Worked example: formation energy, density and mean nearest-neighbour distance of crystals of space group Pmn2_1

The following table contains calculated values of formation energy, density and mean nearest-neighbour distance for 14 crystals of space group Pmn2_1. The calculations were carried out in UPET with PET-OMat-S+D3(BJ). The mean atomic mass in the table is not a result of the calculations. It follows directly from the formula.

```
crystal     formation energy (eV/atom)  density (g/cm³)  mean atomic mass (u)  mean nearest-neighbour distance (Å)
In2AsP                          -0.173             5.16                 83.88                               2.5745
GaInP2                          -0.282             4.51                 61.62                               2.3991
NiRuGe2                         -0.314             9.04                 76.26                               2.4073
Ga2AsP                          -0.342             4.74                 61.34                               2.3805
W2TeSe3                         -0.423             9.53                122.03                               2.5676
MgMnTe2                         -0.432             4.37                 83.61                               2.7183
WSe2                            -0.449             9.25                113.93                               2.5462
Al2AsP                          -0.491             3.09                 39.96                               2.3818
Al3AsP2                         -0.519             2.86                 36.30                               2.3732
BiSbSe2I2                       -0.526             6.57                123.75                               2.8734
SrCaH4                          -0.637             2.84                 21.96                               2.3326
WMoSe3S                         -0.712             7.88                 91.46                               2.4678
Zn2SeS                          -0.754             4.77                 60.45                               2.3589
CsRbPb2Br6                      -1.563             5.07                111.22                               3.1009
```

The largest mean nearest-neighbour distance in the table is found for CsRbPb2Br6 (3.1009 Å), and the smallest mean nearest-neighbour distance for SrCaH4 (2.3326 Å). As a rule, crystals with a higher mean atomic mass are seen to have a larger mean nearest-neighbour distance as well, although there are exceptions. The trend does not hold everywhere. Compared with MgMnTe2, WSe2 has a higher mean atomic mass (113.93 u against 83.61 u), but its mean nearest-neighbour distance is smaller (2.5462 Å against 2.7183 Å). A single element is replaced by the next one down its group in the series Al2AsP 2.3818 Å, Ga2AsP 2.3805 Å, In2AsP 2.5745 Å. Here the mean nearest-neighbour distance does not change in one direction throughout.